Calculated densities for crystals that contain tin

This table reports the densities of 9 crystals that contain tin, calculated with PET-OMAD-S using UPET. Unlike the other columns, the mean atomic mass comes from the formula alone, not from the calculations.

| crystal | mean atomic mass (u) | density (g/cm³) |
|---|---|---|
| Na2SnPbI6 (P4/mmm) | 113.3 | 4.044 |
| Si3GeSnPb3 (Cm) | 112.1 | 6.388 |
| Ge5Sn3Sb4 (P2) | 100.5 | 7.034 |
| MgCdAgSn (F-43m) | 90.8 | 7.230 |
| GeSnSe2 (R-3m) | 87.3 | 6.100 |
| PtSnS4 (Imma) | 73.7 | 5.597 |
| ZnSnO3 (R32) | 46.4 | 6.763 |
| SiGeSnN4 (Pm) | 39.4 | 5.023 |
| ZnAl2SnN4 (Pm) | 36.8 | 5.123 |

No clear relation between the density and the mean atomic mass is apparent in this table.